This entry gives the calculated Young's modulus and Poisson's ratio for 9 crystals of three elements, obtained with PET-MAD-S 1.6 in UPET.

| crystal | structure | Young's modulus (GPa) | Poisson's ratio |
|---|---|---|---|
| Pb2SbCl | P3m1 | 10 | 0.438 |
| Al2SeS | Pmn2_1 | 48 | 0.290 |
| Sc4CuAu3 | Im-3m | 106 | 0.321 |
| Cd2P2O7 | C2/m | 118 | 0.334 |
| Sr3P2O8 | R-3m | 123 | 0.289 |
| In2BN3 | Cmc2_1 | 253 | 0.292 |
| YSc2N3 | Immm | 334 | 0.176 |
| Al2InN3 | Immm | 360 | 0.249 |
| Si4SnC5 | I-4m2 | 361 | 0.190 |

Pb2SbCl shows the highest Poisson's ratio in the table, at 0.438, while YSc2N3 shows the lowest Poisson's ratio, at 0.176. The table shows a tendency for the Poisson's ratio to be lower when the Young's modulus is higher. Compared with Al2SeS, Cd2P2O7 has a higher Young's modulus (118 GPa against 48 GPa) and still a Poisson's ratio that is higher (0.334 against 0.290). Averaged over the 3 crystals that contain nitrogen, the Poisson's ratio is 0.239. The remaining crystals average 0.310.